### Computed values for crystals that contain arsenic: effective hole mass, volume per atom and formation energy

The effective hole mass, volume per atom and formation energy of 15 crystals that contain arsenic are shown below. They were computed with VASP 6.6.1 at the HSE06 level. The mean atomic mass was not computed in the calculations. It is derived from the formula.

```
crystal          structure  hole mass (mₑ)  volume per atom (Å³)  mean atomic mass (u)  formation energy (eV/atom)
CdGeAs2              I-42d            0.08                  25.3                    84                     -0.1608
Zn2GeSnAs4             I-4            0.12                  24.0                    78                     -0.2575
HfIrAs        half-Heusler            0.15                  18.5                   149                     -1.1367
Be2SiSnSb3As            P1            0.17                  24.6                    76                     -0.0537
MgGeSbAs               P-4            0.17                  27.7                    73                     -0.2275
MgSnAsP         I2_12_12_1            0.28                  26.2                    62                     -0.3891
B2SbAs                  Cm            0.28                  15.7                    55                      0.1631
ZnSiAsP                P-4            0.29                  20.3                    50                     -0.3267
SrMg2AsP              P3m1            0.31                  24.0                    48                     -1.0907
CaMg2AsP              P3m1            0.32                  22.4                    39                     -1.0744
CaAlAsO             P6_3mc            0.32                  18.7                    39                     -1.9939
Al3CuAs2S2           P-4m2            0.44                  20.7                    45                     -0.7702
KMg4As2P            P4/mmm            0.61                  24.8                    40                     -0.7453
Ba2BiAsO6            Fm-3m            0.62                  14.4                    65                     -2.0016
Sc6AsN5               P31m            0.81                  15.8                    35                     -1.7283
```

Most crystals with a higher formation energy show a smaller effective hole mass. ZnSiAsP goes against this tendency when set beside HfIrAs. Its formation energy is higher (-0.3267 eV/atom against -1.1367 eV/atom). Its effective hole mass is larger (0.29 mₑ against 0.15 mₑ). The lowest formation energy is found for Ba2BiAsO6, with -2.0016 eV/atom. The highest is found for B2SbAs, with 0.1631 eV/atom.